# Calculated band gap and density of crystals of space group Cm

The following table presents calculated values of the band gap and density for 9 crystals of space group Cm. The calculations were performed in Quantum ESPRESSO 7.5 with PBE+D3(BJ).

```json
[
  {"crystal": "InSb3Te6", "band gap (eV)": 0.000, "density (g/cm³)": 6.67},
  {"crystal": "Sb4Te5Se", "band gap (eV)": 0.000, "density (g/cm³)": 6.64},
  {"crystal": "GaAuSeS", "band gap (eV)": 0.000, "density (g/cm³)": 7.35},
  {"crystal": "HgPBr", "band gap (eV)": 0.000, "density (g/cm³)": 6.06},
  {"crystal": "Bi3Sb3Te6SeS2", "band gap (eV)": 0.165, "density (g/cm³)": 7.04},
  {"crystal": "AlB2PN2", "band gap (eV)": 0.613, "density (g/cm³)": 2.36},
  {"crystal": "Br2Cl3F3", "band gap (eV)": 1.661, "density (g/cm³)": 2.84},
  {"crystal": "AlB7N8", "band gap (eV)": 1.807, "density (g/cm³)": 2.33},
  {"crystal": "LiAlBr2Cl2", "band gap (eV)": 3.263, "density (g/cm³)": 3.23}
]
```

Among the 3 crystals that contain aluminium, the band gap averages 1.894 eV, whereas the remaining crystals average 0.304 eV. In most cases, a larger band gap is accompanied by a lower density. The tendency does not hold for Bi3Sb3Te6SeS2 and HgPBr. The band gap is 0.165 eV for Bi3Sb3Te6SeS2 and 0.000 eV for HgPBr, but the density of Bi3Sb3Te6SeS2, 7.04 g/cm³, is higher than the 6.06 g/cm³ of HgPBr. As is common for PBE+D3(BJ), the calculated band gaps are typically smaller than the measured values. It should be borne in mind that these calculations cannot show whether every crystal considered here can be made. Some are known only as hypothetical structures.